## Comparing change in volume per atom and distance to the site's neighbours across point defects in crystals that contain germanium

We calculated change in volume per atom and distance to the site's neighbours for 11 point defects in crystals that contain germanium. The method was AM05 and the program was VASP. The results are collected in the table below.

```
crystal     crystal structure                                              defect  change in volume (%)  mean distance to neighbours (Å)
SiGe3                   P-6m2                          As-doped, cell of 32 atoms                   0.3                             2.48
Ge2SnTeSe2               P3m1                                               25% P                  -5.1                             2.71
SiGe2                    F222       25% As, −1% biaxial strain in the (110) plane                   1.9                             2.42
Ge4Sn                   I-4m2                                            12.5% Sb                   6.8                             2.77
LiPd2Ge               Heusler                                              25% Al                  -0.4                             2.59
Li2GePbS4               I-42m                          Ga-doped, cell of 32 atoms                   0.3                             2.27
Ge                    diamond                                             1.85% N                  -1.9                             2.15
Si3Ge3Sn2                P3m1  16.7% Al, −1.5% biaxial strain in the (0001) plane                   1.2                             2.52
Si4Ge7Sn                 P3m1                           P-doped, cell of 36 atoms                   0.3                             2.44
Si2Ge3C                  P3m1                          Sb-doped, cell of 24 atoms                   3.0                             2.55
Si2GeSn                 P-4m2     12.5% Mg, +2% biaxial strain in the (001) plane                   0.7                             2.60
```

Knowing the change in volume per atom of a crystal here tells us little about its distance to the site's neighbours. The two are not clearly related. The change in volume per atom is largest for Ge4Sn with 12.5% Sb (6.8 %) and smallest for Ge2SnTeSe2 with 25% P (-5.1 %).